Films with (100) faces: mean nearest-neighbour distance, maximum atomic spin moment and work function

We report here the mean nearest-neighbour distance, maximum atomic spin moment and work function of 8 films with (100) faces. Each value comes from a PBEsol calculation run in VASP.

\begin{tabular}{lrrrrr}
\hline
crystal & crystal structure & film & mean nearest-neighbour distance (Å) & max. spin moment of an atom (μB) & work function (eV) \\
\hline
Mn2Sb(100) & P4/nmm & 9.7 Å & 2.5059 & 3.56 & 4.25 \\
FeNi(100) & Pmmn & 5.0 Å & 2.3811 & 2.95 & 4.32 \\
LiMnAs(100) & P4/nmm & 5.7 Å & 2.4065 & 2.85 & 3.34 \\
CoCu(100) & C2/m & 16.2 Å & 2.3999 & 1.61 & 4.97 \\
AlCo2Pt(100) & I4/mmm & 9.1 Å & 2.5025 & 1.44 & 4.78 \\
VO2(100) & rutile & 11.4 Å & 1.8437 & 1.26 & 5.76 \\
CsCoCuS2(100) & I-4m2 & 3.8 Å & 2.3796 & 0.86 & 4.03 \\
Mo3Si3S2O10(100) & – & 10 Å, S at the surface & 1.8627 & 0.18 & 5.19 \\
\hline
\end{tabular}

The maximum atomic spin moment and the mean nearest-neighbour distance tend to rise together: a larger maximum atomic spin moment usually comes with a larger mean nearest-neighbour distance. An exception is found in FeNi(100) and AlCo2Pt(100). The maximum atomic spin moment is 2.95 μB for FeNi(100) and 1.44 μB for AlCo2Pt(100), so FeNi(100) has the larger maximum atomic spin moment, while its mean nearest-neighbour distance, 2.3811 Å, is smaller than that of AlCo2Pt(100), 2.5025 Å.